Computed density of states near the Fermi level, net spin moment per atom and work function for films that contain nickel

For this table we took 11 films that contain nickel and ran BLYP calculations in SIESTA to get their density of states near the Fermi level, net spin moment per atom and work function. The geometries came from an earlier relaxation with PBEsol.

\begin{tabular}{lrrrrr}
\hline
crystal & crystal structure & film & DOS within 0.2 eV of the Fermi level (states/eV per atom) & net moment per atom (μB) & work function (eV) \\
\hline
NiMoSi(110) & half-Heusler & 7.8 Å & 1.19 & 0.1 & 4.07 \\
NiCu2Pt(010) & Cm & 5.3 Å & 1.00 & 0.2 & 4.15 \\
NiCu(11-20) & R-3m & 6.2 Å & 1.13 & 0.2 & 4.09 \\
FeCo2NiB2(110) & Fmm2 & 3.6 Å & 0.96 & 0.8 & 3.99 \\
CoNiPt2(110) & Pmmm & 6.4 Å & 1.32 & 0.9 & 4.74 \\
FeNi2Pt(110) & Imma & 8.5 Å & 0.82 & 1.2 & 4.71 \\
FeNiPd(010) & Imm2 & 5.3 Å & 1.16 & 1.4 & 4.01 \\
MnCoNiPd(110) & Pmm2 & 6.3 Å & 0.89 & 1.6 & 4.21 \\
FeCoNi(100) & I4mm & 4.9 Å & 1.17 & 1.7 & 3.83 \\
Mn2CoNi(110) & P4/mmm & 8.1 Å & 1.13 & 2.1 & 4.09 \\
MnFe3NiPt(110) & P4mm & 3.6 Å & 1.13 & 2.3 & 4.08 \\
\hline
\end{tabular}

The net spin moments per atom and work functions in the table did not line up in any clear way. We grouped together the 3 crystals that contain manganese. Their net spin moment per atom averaged 2.0 μB, while the other crystals averaged 0.8 μB.